For 7 crystals of space group R3m that contain nitrogen, the refractive index and band gap given below were calculated at the r2SCAN level using the unnamed plane-wave code. All calculations start from geometries previously relaxed with PBEsol.

| crystal | long-wavelength refractive index | band gap (eV) |
|---|---|---|
| ScAlN2 | 2.3 | 3.5 |
| GaAlN2 | 2.2 | 3.2 |
| ZrSi2N4 | 2.7 | 2.6 |
| Ge2SiN4 | 2.4 | 2.5 |
| SiGe4SnN8 | 2.5 | 2.0 |
| Ge2SnN4 | 2.6 | 1.4 |
| ZrHf2N4 | 2.9 | 1.1 |

A higher refractive index is, for the most part, accompanied by a smaller band gap. ZrSi2N4 and SiGe4SnN8 run against this tendency. The refractive index of ZrSi2N4 is higher (2.7 against 2.5), yet its band gap is larger (2.6 eV against 2.0 eV). The largest band gap in the table belongs to ScAlN2 (3.5 eV). The smallest belongs to ZrHf2N4 (1.1 eV).